This table gives computed effective electron mass, density and band gap for 6 crystals of space group R-3 that contain oxygen. The calculations used rev-vdW-DF2 as implemented in VASP.

| crystal | electron mass (mₑ) | density (g/cm³) | band gap (eV) |
|---|---|---|---|
| GeSiO3 | 0.97 | 4.0 | 2.831 |
| HfSnO3 | 0.98 | 6.6 | 2.305 |
| Ge2H2O3 | 1.06 | 3.4 | 4.241 |
| Si2H2O3 | 1.25 | 2.0 | 6.132 |
| Sn2S3O12 | 1.68 | 3.7 | 2.755 |
| Si3SnO6 | 2.08 | 3.8 | 1.056 |

We observe an inverse trend between the band gap and the density. Exceptions may occur. GeSiO3 and Sn2S3O12 form an exception. GeSiO3 leads in band gap, with 2.831 eV against 2.755 eV. Its density is higher nonetheless, with 4.0 g/cm³ against 3.7 g/cm³. For the 3 crystals that contain tin, the density averages 4.7 g/cm³. For the others, it averages 3.1 g/cm³.